# Band gap and effective hole mass of crystals that contain antimony

The table lists band gap and effective hole mass for 6 crystals that contain antimony, calculated with PBE+D3(BJ) in CP2K 2026.2. Geometry came from a prior r2SCAN relaxation.

```
crystal    structure  band gap (eV)  hole mass (mₑ)
Al3SbAs2       I-4m2           1.24            0.21
Al2B3Sb5          C2           0.73            0.19
Al2Ga3Sb5         C2           0.59            0.09
Na3Sb       P6_3/mmc           0.48            0.20
AlGaInSb3         Cc           0.35            0.06
Al2In3Sb5         C2           0.35            0.06
```

A larger band gap generally goes with a larger effective hole mass, though not in every case. Al2B3Sb5 and Na3Sb break the pattern. Band gap: 0.73 eV for Al2B3Sb5, 0.48 eV for Na3Sb. Effective hole mass: 0.19 mₑ for Al2B3Sb5, 0.20 mₑ for Na3Sb, so the effective hole mass of Al2B3Sb5 is smaller.